**A table of density of states near the Fermi level and work function for films that contain nitrogen**

Below are the density of states near the Fermi level and work function of 18 films that contain nitrogen. None of these numbers comes from experiment. They were all calculated in the unnamed code at the r2SCAN+SOC level. Keep in mind where the structures come from. They were relaxed earlier with PBE.

```
crystal,crystal structure,film,DOS within 0.2 eV of the Fermi level (states/eV per atom),work function (eV)
Ti3WCN(010),Imm2,4.3 Å,0.71,3.5
ZrHfN(100),Pmn2_1,8.2 Å,0.71,3.2
Zr2Nb3N5(11-20),–,"8 Å, Zr at the surface",0.62,3.7
TiTaN2(10-10),P-3m1,12.7 Å,0.57,4.2
Hf2Nb3N5(11-20),–,"8 Å, Hf at the surface",0.57,4.1
TaN(11-20),WC type,7.4 Å,0.49,4.6
TaNb2N3(10-10),–,"8 Å, Ta at the surface",0.46,4.1
HfTiN2(001),Pmmn,6.2 Å,0.45,3.4
TaW2N3(11-20),P-6m2,5.8 Å,0.45,4.6
HfN(001),rock salt,9.1 Å,0.44,2.2
VW2N3(010),Amm2,7.1 Å,0.41,4.6
NbN(11-20),–,"8 Å, Nb at the surface",0.39,3.9
HfTiCN(11-20),R3m,9.5 Å,0.38,3.2
TaMoCN(11-20),P3m1,5.9 Å,0.38,3.8
AlWMo2N4(010),Cm,7.7 Å,0.35,4.0
HfNb2N3(10-10),–,"8 Å, Hf at the surface",0.35,4.0
Nb2InN3(10-10),–,"8 Å, In at the surface",0.30,4.1
Hf2TiCN2(001),I4/mmm,13.7 Å,0.28,2.3
```

In this table, knowing the work function of a crystal tells you little about its density of states near the Fermi level. The two are not clearly linked.